The table lists the ionisation energy and band gap of 13 films that contain iodine. All values were calculated with HSE06 in VASP. The relaxation of the structures was done beforehand, with PBEsol.

```
crystal	crystal structure	film	ionisation energy (eV)	band gap (eV)
SrEuAsI(11-20)	R3m	4.5 Å	3.78	1.7
AgBiPI(11-20)	R3m	4.1 Å	4.95	1.3
InI(001)	Cmcm	11.7 Å	5.40	2.0
Cu5I2Cl3(110)	–	9 Å, I at the surface	5.43	2.0
CuI(10-10)	wurtzite	14.5 Å	5.52	2.9
CsI(110)	CsCl type	15.9 Å	5.62	4.4
BaIF(100)	P4/nmm	11.5 Å	5.81	4.5
Li3ICl2(100)	I4/mmm	7.8 Å	5.86	4.2
MgZnPI(11-20)	P3m1	4.3 Å	6.07	3.1
NaI(110)	rock salt	9.1 Å	6.41	4.3
KI(001)	–	10 Å, K at the surface	6.41	5.0
Na3I2Br(11-20)	P-6m2	6.5 Å	6.60	4.5
KNa2I3(001)	–	10 Å, Na at the surface	6.84	4.5
```

The ionisation energy and the band gap tend to rise together. A crystal with a higher ionisation energy usually has a larger band gap too. The trend does not hold for MgZnPI(11-20) and CsI(110). MgZnPI(11-20) has an ionisation energy of 6.07 eV and CsI(110) one of 5.62 eV. Still, the band gap of MgZnPI(11-20) is smaller: 3.1 eV against 4.4 eV.